For 11 films with (100) faces that contain fluorine we ran r2SCAN calculations in VASP. The table shows the resulting electron affinity, band gap and surface energy.

<table>
<tr><th>crystal</th><th>crystal structure</th><th>film</th><th>electron affinity (eV)</th><th>band gap (eV)</th><th>surface energy (J/m²)</th></tr>
<tr><td>YOF(100)</td><td>P4/nmm</td><td>3.8 Å</td><td>1.1</td><td>4.7</td><td>1.0</td></tr>
<tr><td>SrZnAsF(100)</td><td>P4/nmm</td><td>8.1 Å</td><td>2.3</td><td>1.4</td><td>0.8</td></tr>
<tr><td>SrAgSF(100)</td><td>P4/nmm</td><td>4.0 Å</td><td>3.2</td><td>1.6</td><td>0.7</td></tr>
<tr><td>BaCdAsF(100)</td><td>P4/nmm</td><td>8.8 Å</td><td>2.3</td><td>1.3</td><td>0.7</td></tr>
<tr><td>BaCdSbF(100)</td><td>P4/nmm</td><td>9.1 Å</td><td>2.2</td><td>1.1</td><td>0.6</td></tr>
<tr><td>BaSrF4(100)</td><td>P4/nmm</td><td>8.4 Å</td><td>0.5</td><td>6.3</td><td>0.5</td></tr>
<tr><td>SrBrF(100)</td><td>P4/nmm</td><td>8.3 Å</td><td>1.2</td><td>5.0</td><td>0.5</td></tr>
<tr><td>CaZnBiF(100)</td><td>P4/nmm</td><td>8.4 Å</td><td>2.4</td><td>0.4</td><td>0.5</td></tr>
<tr><td>BaClF(100)</td><td>P4/nmm</td><td>4.4 Å</td><td>1.2</td><td>6.3</td><td>0.4</td></tr>
<tr><td>KHF2(100)</td><td>I4/mcm</td><td>8.4 Å</td><td>0.9</td><td>7.7</td><td>0.3</td></tr>
<tr><td>NaBF4(100)</td><td>Cmcm</td><td>6.8 Å</td><td>1.0</td><td>9.0</td><td>0.2</td></tr>
</table>

SrAgSF(100) comes out on top in electron affinity, at 3.2 eV, while BaSrF4(100) sits at the bottom with 0.5 eV. If you compare pairs of crystals, the one with the larger band gap mostly has the smaller electron affinity.

The tendency does not hold for SrAgSF(100) and BaCdSbF(100). The band gap of SrAgSF(100) is 1.6 eV and that of BaCdSbF(100) is 1.1 eV, but the electron affinity of SrAgSF(100) (3.2 eV) is larger than that of BaCdSbF(100) (2.2 eV). Another exception is NaBF4(100): it has a larger band gap than BaSrF4(100) (9.0 eV versus 6.3 eV), but its electron affinity is larger (1.0 eV versus 0.5 eV).